## Calculated distance to the site's neighbours and change in volume per atom of point defects in crystals that contain arsenic

The table lists the distance to the site's neighbours and change in volume per atom of 10 point defects in crystals that contain arsenic, calculated with PBE in the unnamed code.

\begin{tabular}{lrrrr}
\hline
crystal & crystal structure & defect & mean distance to neighbours (Å) & change in volume (\%) \\
\hline
Cd2Sn2AsP3 & C2 & In-doped, cell of 32 atoms & 2.633 & 1.046 \\
Al5GaAs2P4 & Cm & Se-doped, cell of 36 atoms & 2.715 & 0.957 \\
RbZn4As3 & P4/mmm & 6.25\% Ga & 2.599 & 0.928 \\
GaAs & wurtzite & Bi-doped, −1.2\% biaxial strain in the (0001) plane, cell of 72 atoms & 2.655 & 0.451 \\
Ga2InAs2P & P3m1 & 12.5\% Si & 2.392 & 0.127 \\
AlInAs2 & Ima2 & Ga-doped, cell of 32 atoms & 2.514 & 0.115 \\
AlGa3As2P2 & Cm & Zn-doped, cell of 32 atoms & 2.407 & -0.204 \\
Ga4Bi3As & Amm2 & Ge-doped, cell of 32 atoms & 2.541 & -0.358 \\
Ga7Sb6As & R3m & S-doped, cell of 42 atoms & 2.557 & -0.599 \\
CuAsS & Pnma & Co-doped, cell of 24 atoms & 2.247 & -0.885 \\
\hline
\end{tabular}

In terms of distance to the site's neighbours, Se-doped Al5GaAs2P4 comes top with 2.715 Å and Co-doped CuAsS bottom with 2.247 Å. As a rule, though not always, a larger distance to the site's neighbours comes with a larger change in volume per atom. S-doped Ga7Sb6As and Ga2InAs2P with 12.5% Si run against this trend. The distance to the site's neighbours of S-doped Ga7Sb6As is larger (2.557 Å versus 2.392 Å), while its change in volume per atom is smaller (-0.599 % versus 0.127 %).